The table lists the density, lattice parameter a and density of states near the Fermi level of 10 crystals of the Cu3Au type, calculated with LAK in VASP. The mean atomic mass came from the formula, not from the calculations.

<table>
<tr><th>crystal</th><th>density (g/cm³)</th><th>a (Å)</th><th>DOS within 0.2 eV of the Fermi level (states/eV per atom)</th><th>mean atomic mass (u)</th></tr>
<tr><td>HfPd3</td><td>12.376</td><td>4.06</td><td>0.19</td><td>124.44</td></tr>
<tr><td>Cu3Au</td><td>11.614</td><td>3.81</td><td>0.31</td><td>96.90</td></tr>
<tr><td>ZnCd3</td><td>7.546</td><td>4.46</td><td>0.35</td><td>100.65</td></tr>
<tr><td>YGa3</td><td>6.112</td><td>4.33</td><td>0.39</td><td>74.52</td></tr>
<tr><td>ScGa3</td><td>5.965</td><td>4.14</td><td>0.42</td><td>63.53</td></tr>
<tr><td>Li3Si</td><td>1.336</td><td>3.93</td><td>0.48</td><td>12.23</td></tr>
<tr><td>TaRh3</td><td>13.439</td><td>3.93</td><td>0.51</td><td>122.42</td></tr>
<tr><td>YPt3</td><td>15.487</td><td>4.17</td><td>0.71</td><td>168.54</td></tr>
<tr><td>CdPt3</td><td>16.952</td><td>4.09</td><td>0.95</td><td>174.41</td></tr>
<tr><td>Pt3Rh</td><td>18.253</td><td>3.97</td><td>1.81</td><td>172.04</td></tr>
</table>

At the top of the range in lattice parameter a stood ZnCd3 with 4.46 Å, and at the bottom Cu3Au with 3.81 Å. The density and the lattice parameter a did not appear to be related in any clear way here.